Table of band gap, mean nearest-neighbour distance, formation energy and density for crystals of space group C2

The table lists the band gap, mean nearest-neighbour distance, formation energy and density of 9 crystals of space group C2. All values were calculated with PBE in CP2K. Volumes from PBE are usually slightly too large. The densities are slightly too low as a result.

```
crystal      band gap (eV)  mean nearest-neighbour distance (Å)  formation energy (eV/atom)  density (g/cm³)
Mg2WMoO8              3.26                               1.8587                      -2.322              4.8
MgZnCd4O6             0.18                               2.0821                      -1.260              5.7
TaNbP2                0.00                               2.5390                      -1.026              8.7
Al3Mo3SiGe2           0.00                               2.6072                      -0.282              6.7
W2MoSi3Ge3            0.00                               2.6236                      -0.052              9.7
Ti3Ge3S2O2            0.00                               2.1704                      -0.971              4.8
LuYMg                 0.00                               3.3930                       0.064              5.5
Ti4Al3Si4Ge           0.00                               2.6015                      -0.410              4.1
Ga3In4As7             0.00                               2.5649                      -0.279              5.2
```

In most pairs of crystals, the one with the higher formation energy also has the larger mean nearest-neighbour distance. Ti3Ge3S2O2 is an exception. Its formation energy is higher than that of TaNbP2, -0.971 eV/atom against -1.026 eV/atom. Yet its mean nearest-neighbour distance is smaller, 2.1704 Å against 2.5390 Å. The mean formation energy is -1.518 eV/atom for the 3 crystals that contain oxygen. It is -0.331 eV/atom for the remaining ones.